This entry collects volume per atom and density of 9 crystals that contain nickel. We calculated everything with EAM, using LAMMPS. The mean atomic mass doesn't depend on the calculations at all. It follows from the formula.

| crystal | volume per atom (Å³) | density (g/cm³) | mean atomic mass (u) |
|---|---|---|---|
| Fe3Co4Ni (Amm2) | 11.2 | 8.6 | 57.74 |
| CoNi (NiAs type) | 11.0 | 8.9 | 58.81 |
| Fe2Co3Ni2Pd (Pmm2) | 11.8 | 9.0 | 64.04 |
| CoNi2Pd (Cmmm) | 12.1 | 9.7 | 70.68 |
| Fe2Ni4PdPt (Pmmm) | 11.9 | 11.3 | 81.00 |
| NiCu2Pt (R3m) | 12.2 | 13.0 | 95.22 |
| Co4NiPt2 (C2/m) | 12.1 | 13.4 | 97.80 |
| Ni2AuPd (Pmm2) | 13.7 | 12.7 | 105.19 |
| Ta4CoNi (I422) | 15.6 | 14.9 | 140.24 |

On the whole, crystals with a higher mean atomic mass also have a larger volume per atom, though not every pair follows this. CoNi and Fe3Co4Ni don't fit this. The mean atomic mass of CoNi is higher (58.81 u vs. 57.74 u), but its volume per atom of 11.0 Å³ is smaller than the 11.2 Å³ of Fe3Co4Ni. Of all crystals in the table, Ta4CoNi has the largest volume per atom (15.6 Å³) and CoNi the smallest volume per atom (11.0 Å³).